### Crystals of four elements: elastic constant C44 and longitudinal speed of sound

This table covers elastic constant C44 and longitudinal speed of sound for 9 crystals of four elements. The numbers come from calculations. They were run in the unnamed plane-wave code with HISS.

```
crystal     structure  C44 (GPa)  longitudinal speed of sound (km/s)
Mg2GaAgTe4      I-42m         21                                 3.6
Mg2AlAgSe4      I-42m         27                                 4.4
MgCu2SiSe4      I-42m         37                                 4.6
Sr2NiCuP2       P-6m2         43                                 5.3
HfMnIrGe        F-43m        139                                 5.3
HfTa2SiC4        P3m1         63                                 5.7
ZrMnIrGe        F-43m        127                                 5.7
ZrTa2SiC4        P3m1         56                                 6.0
TiMnIrGe        F-43m        165                                 6.3
```

The elastic constant C44 tends to follow the longitudinal speed of sound. Crystals whose longitudinal speed of sound is higher mostly have an elastic constant C44 that is higher. ZrTa2SiC4 and HfMnIrGe break this trend. ZrTa2SiC4 has the higher longitudinal speed of sound of the two, 6.0 km/s against 5.3 km/s. Yet its elastic constant C44 is lower: 56 GPa against 139 GPa. The mean elastic constant C44 is 144 GPa for the 3 crystals that contain germanium. It is 41 GPa for the remaining ones. Among these crystals, TiMnIrGe has the highest elastic constant C44. Mg2GaAgTe4 has the lowest one.